Mean nearest-neighbour distance and density computed for crystals that contain thallium

The table lists mean nearest-neighbour distance and density for 13 crystals that contain thallium, calculated with PET-MAD-S 1.6 in UPET. Mean atomic mass comes from the formula, not from the calculations.

| crystal | structure | mean nearest-neighbour distance (Å) | mean atomic mass (u) | density (g/cm³) |
|---|---|---|---|---|
| TlCuSn2P4 | I-4 | 2.3936 | 79 | 5.5 |
| Tl2IBr | P4/mmm | 3.5536 | 154 | 7.2 |
| TlCl | CsCl type | 3.3249 | 120 | 7.0 |
| Ga2Tl2SeS3 | Pm | 2.4784 | 90 | 6.2 |
| AlTlSe2 | I4/mcm | 2.6103 | 97 | 6.1 |
| RbTlO2 | R-3m | 2.4630 | 80 | 7.9 |
| CsRbScTlCl6 | F-43m | 2.8233 | 68 | 3.4 |
| InTlAsBr | Fmmm | 2.8648 | 119 | 6.6 |
| VTlO3 | Pbcm | 1.8913 | 61 | 6.0 |
| Tl3GeF7 | P4/mbm | 2.1745 | 74 | 7.2 |
| AlTl3 | P-6m2 | 3.2067 | 160 | 9.7 |
| Mg2AlTl | F-43m | 3.0726 | 70 | 5.2 |
| La2TlCdAg4 | P4/mmm | 3.1028 | 128 | 9.1 |

A higher density tends to go with a higher mean atomic mass in this set. Tl3GeF7 and AlTlSe2 go against this: Tl3GeF7 has the higher density (7.2 g/cm³ against 6.1 g/cm³), yet its mean atomic mass is lower, 74 u against 97 u. The lower density of AlTlSe2 comes from the room its atoms take up. Its volume per atom is 26.515 Å³, compared with 17.084 Å³ for Tl3GeF7, and this more than offsets the heavier atoms. Another case is RbTlO2 against TlCl. The density is 7.9 g/cm³ for RbTlO2 and 7.0 g/cm³ for TlCl, so RbTlO2 has the higher density. Its mean atomic mass, however, is lower, at 80 u compared with 120 u for TlCl. Although the atoms of TlCl are heavier on average than those of RbTlO2, TlCl is less dense. The volume per atom is 28.297 Å³ against 16.840 Å³, and since density is mean atomic mass divided by volume per atom, this explains the difference. Of all entries, AlTl3 reaches the highest density (9.7 g/cm³), while CsRbScTlCl6 has the lowest (3.4 g/cm³).